## Calculated volume per atom, density of states near the Fermi level and density of crystals that contain tin

Listed are 12 crystals that contain tin with their volume per atom, density of states near the Fermi level and density, as calculated with PBE in Quantum ESPRESSO.

```
crystal     structure  volume per atom (Å³)  DOS within 0.2 eV of the Fermi level (states/eV per atom)  density (g/cm³)
Si3Sn2           Imm2                  26.2                                                        0.1              4.1
SiSn            P-3m1                  27.8                                                        0.3              4.4
LiSn             P2/m                  20.8                                                        0.3              5.0
Ti3Sn      Cu3Au type                  18.1                                                        1.4              6.0
GeSn            I-4m2                  23.9                                                        0.5              6.7
V3Sn            Pm-3n                  15.3                                                        1.5              7.4
CuAgSn2          Pnnm                  21.5                                                        0.4              7.9
NiSn        CsCl type                  16.5                                                        0.6              8.9
PtSn4            Ccce                  24.8                                                        0.3              9.0
Ni3Cu3Sn2        Pmm2                  13.7                                                        0.5              9.2
NiAg5Sn2           Pm                  18.1                                                        0.4              9.6
PtSn        NiAs type                  20.9                                                        0.4             12.4
```

Ni3Cu3Sn2 has the smallest volume per atom (13.7 Å³), and SiSn the largest (27.8 Å³). In most cases the volume per atom is smaller where the density of states near the Fermi level is higher. The tendency does not hold for GeSn and LiSn: the density of states near the Fermi level of GeSn is higher (0.5 states/eV per atom against 0.3 states/eV per atom), while its volume per atom is larger (23.9 Å³ against 20.8 Å³). The 3 crystals that contain nickel have a mean volume per atom of 16.1 Å³, the others one of 22.1 Å³.